### Crystals that contain thallium: volume per atom, maximum atomic spin moment and formation energy

The following table collects calculated volume per atom, maximum atomic spin moment and formation energy for 8 crystals that contain thallium. We obtain them with PBE+U in VASP. Calculations of this kind do not show whether all of these crystals can be made, and some of them exist only on paper.

| crystal | structure | volume per atom (Å³) | max. spin moment of an atom (μB) | formation energy (eV/atom) |
|---|---|---|---|---|
| MnTl3ReO8 | Cm | 18.9 | 1.06 | -1.551 |
| V3TlO7 | P2_1/m | 12.6 | 1.10 | -2.193 |
| Cs2TlNiF6 | Fm-3m | 18.3 | 1.78 | -2.515 |
| Tl2CoP2O7 | P-42_1m | 16.6 | 2.73 | -2.166 |
| MnTl3Ag2F9 | Pmc2_1 | 18.1 | 3.17 | -2.025 |
| Tl6FeO4 | P6_3mc | 27.3 | 4.16 | -0.876 |
| EuIn2Tl2Pt4 | P6_3/mmc | 22.1 | 6.67 | -0.376 |
| EuTl4Te3 | I4/mcm | 34.5 | 6.75 | -0.800 |

The smallest volume per atom belongs to V3TlO7 (12.6 Å³), the largest volume per atom to EuTl4Te3 (34.5 Å³). As a rule, the formation energy is higher where the volume per atom is larger. Cs2TlNiF6 runs against this tendency: its volume per atom is larger than that of Tl2CoP2O7 (18.3 Å³ against 16.6 Å³), yet its formation energy is lower (-2.515 eV/atom against -2.166 eV/atom).